## Computed work function and density of states near the Fermi level for a set of films with (10-10) faces

Below are 20 films with (10-10) faces with their work function and density of states near the Fermi level. All values were calculated with LDA using VASP. All calculations use structures relaxed earlier with PBE.

```json
[
  {"crystal": "Nb2C(10-10)", "crystal structure": "CdI2 type", "film": "10.9 Å", "work function (eV)": 3.532, "DOS within 0.2 eV of the Fermi level (states/eV per atom)": 0.7},
  {"crystal": "ZrN(10-10)", "crystal structure": "–", "film": "8 Å, Zr at the surface", "work function (eV)": 3.597, "DOS within 0.2 eV of the Fermi level (states/eV per atom)": 0.4},
  {"crystal": "HfN(10-10)", "crystal structure": "NiAs type", "film": "10.9 Å", "work function (eV)": 3.962, "DOS within 0.2 eV of the Fermi level (states/eV per atom)": 0.4},
  {"crystal": "Zr2HfN3(10-10)", "crystal structure": "P-3m1", "film": "11.2 Å", "work function (eV)": 4.048, "DOS within 0.2 eV of the Fermi level (states/eV per atom)": 0.4},
  {"crystal": "Zr2TaN3(10-10)", "crystal structure": "–", "film": "8 Å, Ta at the surface", "work function (eV)": 4.059, "DOS within 0.2 eV of the Fermi level (states/eV per atom)": 0.4},
  {"crystal": "NaHg2(10-10)", "crystal structure": "P6/mmm", "film": "9.0 Å", "work function (eV)": 4.098, "DOS within 0.2 eV of the Fermi level (states/eV per atom)": 0.4},
  {"crystal": "GaSn(10-10)", "crystal structure": "NiAs type", "film": "11.5 Å", "work function (eV)": 4.220, "DOS within 0.2 eV of the Fermi level (states/eV per atom)": 0.4},
  {"crystal": "GeSnH(10-10)", "crystal structure": "–", "film": "8 Å, H-capped, H at the surface", "work function (eV)": 4.513, "DOS within 0.2 eV of the Fermi level (states/eV per atom)": 0.1},
  {"crystal": "TaMoN2(10-10)", "crystal structure": "P-3m1", "film": "10.0 Å", "work function (eV)": 4.547, "DOS within 0.2 eV of the Fermi level (states/eV per atom)": 0.4},
  {"crystal": "MoGe(10-10)", "crystal structure": "P6/mmm", "film": "6.2 Å", "work function (eV)": 4.596, "DOS within 0.2 eV of the Fermi level (states/eV per atom)": 0.8},
  {"crystal": "CoSn(10-10)", "crystal structure": "P6/mmm", "film": "6.1 Å", "work function (eV)": 4.598, "DOS within 0.2 eV of the Fermi level (states/eV per atom)": 1.2},
  {"crystal": "CaGa2(10-10)", "crystal structure": "P6_3/mmc", "film": "15.7 Å", "work function (eV)": 4.641, "DOS within 0.2 eV of the Fermi level (states/eV per atom)": 0.5},
  {"crystal": "TaN(10-10)", "crystal structure": "NiAs type", "film": "10.1 Å", "work function (eV)": 4.822, "DOS within 0.2 eV of the Fermi level (states/eV per atom)": 0.3},
  {"crystal": "Pd6SiGe2(10-10)", "crystal structure": "P-62m", "film": "11.6 Å", "work function (eV)": 4.985, "DOS within 0.2 eV of the Fermi level (states/eV per atom)": 0.3},
  {"crystal": "CoNiTe4(10-10)", "crystal structure": "P-3m1", "film": "13.3 Å", "work function (eV)": 5.089, "DOS within 0.2 eV of the Fermi level (states/eV per atom)": 0.6},
  {"crystal": "FeBC(10-10)", "crystal structure": "P6_3mc", "film": "4.7 Å", "work function (eV)": 5.098, "DOS within 0.2 eV of the Fermi level (states/eV per atom)": 0.6},
  {"crystal": "NiAs(10-10)", "crystal structure": "NiAs type", "film": "9.5 Å", "work function (eV)": 5.108, "DOS within 0.2 eV of the Fermi level (states/eV per atom)": 0.7},
  {"crystal": "GaSe(10-10)", "crystal structure": "NiAs type", "film": "16.3 Å", "work function (eV)": 5.148, "DOS within 0.2 eV of the Fermi level (states/eV per atom)": 0.3},
  {"crystal": "Ni(10-10)", "crystal structure": "hcp", "film": "17.2 Å", "work function (eV)": 5.322, "DOS within 0.2 eV of the Fermi level (states/eV per atom)": 2.1},
  {"crystal": "CuSe(10-10)", "crystal structure": "NiAs type", "film": "6.7 Å", "work function (eV)": 5.619, "DOS within 0.2 eV of the Fermi level (states/eV per atom)": 0.6}
]
```

Here density of states near the Fermi level and work function vary without a clear connection. Of all entries, CuSe(10-10) has the largest work function, at 5.619 eV, and Nb2C(10-10) the smallest, at 3.532 eV. The mean work function is 3.901 eV among the 3 crystals that contain zirconium and 4.700 eV among the rest.